Each row is one of 6 crystals of space group Pm-3m that contain sulfur, and the columns give the lattice parameter a and elastic constant C11. The numbers are calculated, using PBE as implemented in the unnamed code.

<table>
<tr><th>crystal</th><th>a (Å)</th><th>C11 (GPa)</th></tr>
<tr><td>La4Se3S</td><td>6.0539</td><td>178</td></tr>
<tr><td>Lu3PbS4</td><td>5.5550</td><td>190</td></tr>
<tr><td>LaLu3S4</td><td>5.5336</td><td>235</td></tr>
<tr><td>Ge4Se3S</td><td>5.6113</td><td>161</td></tr>
<tr><td>Lu3InS4</td><td>5.5081</td><td>195</td></tr>
<tr><td>Na3SI</td><td>5.3241</td><td>44</td></tr>
</table>

If you scan the lattice parameter a column, the top value belongs to La4Se3S with 6.0539 Å and the bottom value to Na3SI with 5.3241 Å. Knowing the lattice parameter a of a crystal here doesn't let you guess its elastic constant C11. There is no clear pattern between them.